Here are 15 films that contain gallium with their ionisation energy and band gap. These values come from PBE calculations run in VASP.

| crystal | crystal structure | film | ionisation energy (eV) | band gap (eV) |
|---|---|---|---|---|
| AlGa3SbAs3(11-20) | P3m1 | 4.1 Å | 5.4 | 1.70 |
| Ga3Sb2As(11-20) | P3m1 | 6.4 Å | 4.7 | 0.22 |
| Al4GaAs4P(11-20) | R3m | 6.0 Å | 5.4 | 0.38 |
| GaN(110) | zinc blende | 11.2 Å | 5.7 | 1.41 |
| Li2AlGaO4(010) | C2/m | 7.2 Å | 5.8 | 2.55 |
| Al2GaAs3(010) | – | 12 Å, As at the surface | 5.2 | 1.07 |
| Al2GaIn2Sb5(11-20) | R3m | 6.8 Å | 4.7 | 0.20 |
| Ga3InSb4(11-20) | R3m | 4.5 Å | 4.8 | 0.97 |
| Ga3Sb2P(100) | I-4m2 | 4.2 Å | 4.7 | 0.59 |
| GaBAs2(11-20) | R3m | 7.5 Å | 5.0 | 0.65 |
| AgGaS2(110) | – | 8 Å, S at the surface | 6.0 | 1.65 |
| Ga3In2P5(100) | Imm2 | 4.0 Å | 5.6 | 1.85 |
| Ga3In2As5(11-20) | R3m | 6.3 Å | 5.0 | 0.46 |
| Ga2InAsP2(100) | – | 8 Å, As at the surface | 5.1 | 1.25 |
| CsGaS2(001) | C2/c | 11.1 Å | 5.2 | 2.64 |

There is a general tendency for the band gap to be larger when the ionisation energy is higher, but it is a tendency, not a strict rule. Compare GaN(110) with CsGaS2(001). Although GaN(110) has the higher ionisation energy, 5.7 eV against 5.2 eV, its band gap of 1.41 eV is smaller than that of CsGaS2(001), 2.64 eV. The mean ionisation energy is 4.9 eV for the 5 crystals that contain antimony and 5.4 eV for all the others.